The band gap, effective electron mass and effective hole mass of 12 crystals that contain scandium were calculated with r2SCAN, using the unnamed plane-wave code, and are collected in the table. The crystal structures had been relaxed beforehand with PBEsol. The column for mean atomic mass is derived from the formula and does not depend on the calculations.

```
crystal,structure,band gap (eV),mean atomic mass (u),electron mass (mₑ),hole mass (mₑ)
ScZnInO4,R3m,2.3,41.3,0.289,1.9
KScTi2O6,Amm2,2.9,27.6,3.517,1.6
YSc3Al2N6,C2/m,0.9,30.1,0.288,0.4
KScZr2O6,Amm2,4.0,36.2,1.558,1.8
Sc3GaIn2N6,P3m1,1.3,43.2,0.283,0.6
Sc3Al2InN6,C2/m,1.3,32.3,0.331,0.4
SrSc2ZrO6,Pmc2_1,4.1,36.5,1.513,1.7
SrSc2ZrO6,R32,3.7,36.5,0.764,0.9
SrSc2HfO6,R32,3.5,45.2,0.564,0.9
LaScAl2O6,P4/nbm,3.3,33.4,0.827,2.0
ScAl2Ga3As6,P3m1,1.2,63.1,0.588,0.3
Sc3InN4,C2/m,1.4,38.2,0.474,0.7
```

KScTi2O6 has the largest effective electron mass in the table (3.517 mₑ), and Sc3GaIn2N6 the smallest effective electron mass (0.283 mₑ). Across the table, effective electron mass and band gap tend to increase together: crystals with a larger effective electron mass mostly have a larger band gap. The tendency does not hold for ScAl2Ga3As6 relative to ScZnInO4: with 0.588 mₑ against 0.289 mₑ, ScAl2Ga3As6 has the larger effective electron mass, but its band gap of 1.2 eV is smaller than that of ScZnInO4, 2.3 eV. A similar departure occurs for KScTi2O6 and SrSc2ZrO6 (R32). Although KScTi2O6 has the larger effective electron mass (3.517 mₑ, compared with 0.764 mₑ for SrSc2ZrO6 (R32)), the band gap of KScTi2O6 is smaller, at 2.9 eV against 3.7 eV. ScZnInO4 (0.289 mₑ) and YSc3Al2N6 (0.288 mₑ) are nearly matched in effective electron mass. Their band gap, by contrast, is 2.3 eV and 0.9 eV, respectively.